**Table: density of states near the Fermi level, density and mean nearest-neighbour distance of crystals that contain sulfur**

Entries: 17 crystals that contain sulfur. Columns: density of states near the Fermi level, density and mean nearest-neighbour distance, as calculated with LDA in CP2K. The mean atomic mass follows directly from the formula and is not a calculated value.

| crystal | structure | DOS within 0.2 eV of the Fermi level (states/eV per atom) | density (g/cm³) | mean atomic mass (u) | mean nearest-neighbour distance (Å) |
|---|---|---|---|---|---|
| Cd2SeS | Amm2 | 0.09 | 6.264 | 84 | 2.649 |
| Cd2SnSeS2 | Imm2 | 0.17 | 6.283 | 81 | 2.733 |
| Cd2SnPbS4 | Cmmm | 0.17 | 6.532 | 85 | 2.764 |
| ZnCdSeS | Amm2 | 0.23 | 6.093 | 72 | 2.526 |
| CdSnS3 | R3m | 0.25 | 5.291 | 65 | 2.559 |
| Cd2TeS | P4/mmm | 0.26 | 6.860 | 96 | 2.854 |
| Zn3Te2S | I4/mmm | 0.27 | 6.479 | 81 | 2.549 |
| SiTe3S | Cm | 0.31 | 5.527 | 89 | 2.577 |
| CdCu3S4 | P4mm | 0.34 | 4.903 | 54 | 2.313 |
| GeS2 | P6_3/mmc | 0.37 | 4.346 | 46 | 2.483 |
| MoS2 | CdI2 type | 0.40 | 5.388 | 53 | 2.400 |
| RbCu4S3 | P4/mmm | 0.45 | 5.390 | 54 | 2.417 |
| VSnS4 | C2/m | 0.46 | 4.432 | 50 | 2.376 |
| CuS | wurtzite | 0.70 | 4.819 | 48 | 2.199 |
| CuS | P6_3mc | 0.74 | 4.803 | 48 | 2.203 |
| Sc2GeTe2S2 | R3m | 0.77 | 4.598 | 69 | 2.580 |
| V2SeS | C2/m | 0.97 | 6.442 | 53 | 2.340 |

The density of states near the Fermi level tends to fall as the mean nearest-neighbour distance rises, with some exceptions. The comparison between Sc2GeTe2S2 and CdCu3S4 breaks the pattern. The mean nearest-neighbour distance is 2.580 Å for Sc2GeTe2S2 and 2.313 Å for CdCu3S4, but the density of states near the Fermi level of Sc2GeTe2S2, 0.77 states/eV per atom, is higher than the 0.34 states/eV per atom found for CdCu3S4. The 7 crystals that contain cadmium have a mean density of states near the Fermi level of 0.22 states/eV per atom. The others average 0.54 states/eV per atom.